For 10 crystals of space group P3m1, the band gaps were calculated with optB88-vdW using SIESTA, and the results are collected in the table below. Structural relaxation was done beforehand, with PBE. Unlike the other columns, the mean atomic mass was not calculated. It is fixed by the formula of each crystal.

```
crystal,mean atomic mass (u),band gap (eV)
HgPd5,122.1,0.00
MnFePd9Pt,105.3,0.00
MgCdTe2,98.0,1.29
MgCdSe2,73.7,1.38
MnFeCo9Pt,69.7,0.00
MgCdS2,50.2,1.98
Si2SnC3,35.2,0.86
Si5PbC6,35.0,0.26
ScGaBN3,27.9,2.13
AlGaBN3,24.9,3.38
```

The series MgCdS2 1.98 eV, MgCdSe2 1.38 eV, MgCdTe2 1.29 eV differs in one element only, taken successively down its group. Along it, the band gap falls each time. The mean atomic mass and the band gap broadly move in opposite directions. A crystal with a higher mean atomic mass will usually have a smaller band gap, though not always. MgCdSe2 and Si5PbC6 go against this tendency. The mean atomic mass is higher for MgCdSe2 (73.7 u) than for Si5PbC6 (35.0 u), whereas the band gap of MgCdSe2, 1.38 eV, is larger than that of Si5PbC6, 0.26 eV.

Calculations of this kind do not tell us whether all of these crystals can actually be made, and some of them exist only on paper.